## Point defects in crystals that contain germanium, with calculated substitution energy, distance to the site's neighbours and change in volume per atom

UPET 0.3.1 was used to calculate the substitution energy, distance to the site's neighbours and change in volume per atom of 14 point defects in crystals that contain germanium with PET-OMat-S+D3(BJ), and the results were entered in the table.

| crystal | crystal structure | defect | substitution energy (eV) | mean distance to neighbours (Å) | change in volume (%) |
|---|---|---|---|---|---|
| GeC7 | P-43m | B-doped, cell of 64 atoms | -4.21 | 1.600 | -2.3 |
| GeSnSe3S | P3m1 | Bi-doped, cell of 24 atoms | 0.18 | 2.843 | 3.9 |
| SiGeSnN4 | Pm | Al-doped, cell of 28 atoms | -2.90 | 1.838 | -2.4 |
| MgZnGeSnO6 | R3 | Ag-doped, cell of 40 atoms | 6.77 | 2.280 | 2.4 |
| Zn2GeSnO6 | R3 | Au-doped, cell of 40 atoms | 4.86 | 2.152 | 2.3 |
| Zn4GeSnO8 | F-43m | Al-doped, cell of 28 atoms | -3.25 | 1.957 | -0.9 |
| Mg8SiGe3 | Pm-3m | P-doped, cell of 24 atoms | -0.49 | 2.743 | -1.6 |
| SiGe5N8 | Pm | Sb-doped, cell of 28 atoms | 3.09 | 1.970 | 2.5 |
| SiGe | P3m1 | As-doped, cell of 36 atoms | 0.32 | 2.441 | 0.1 |
| Y2Ge2O7 | Fd-3m | Bi-doped, cell of 44 atoms | 3.59 | 2.165 | 3.5 |
| Si3Ge3N8 | R3 | In-doped, cell of 28 atoms | 3.89 | 2.097 | 4.7 |
| Mg2Ge | antifluorite | Zn-doped, cell of 24 atoms | 0.66 | 2.702 | -1.2 |
| CdCu2GeS4 | Pmn2_1 | Bi-doped, cell of 32 atoms | 1.43 | 2.638 | 3.3 |
| ZnGeO3 | R-3 | Mg-doped, cell of 40 atoms | -3.04 | 2.036 | -0.3 |

Crystals with a larger change in volume per atom tended to have a higher substitution energy as well. The tendency did not hold for Bi-doped GeSnSe3S and Au-doped Zn2GeSnO6. With a larger change in volume per atom (3.9 % against 2.3 %), Bi-doped GeSnSe3S nevertheless had the lower substitution energy of the two (0.18 eV against 4.86 eV). Bi-doped Y2Ge2O7 and Ag-doped MgZnGeSnO6 likewise did not follow the tendency: with 3.5 % against 2.4 %, Bi-doped Y2Ge2O7 had the larger change in volume per atom, while its substitution energy was lower, at 3.59 eV against 6.77 eV for Ag-doped MgZnGeSnO6. The largest change in volume per atom was calculated for In-doped Si3Ge3N8, at 4.7 %, and the smallest change in volume per atom for Al-doped SiGeSnN4, at -2.4 %. Only neutral defects were considered, and the energies assumed exchange of atoms with the pure elements.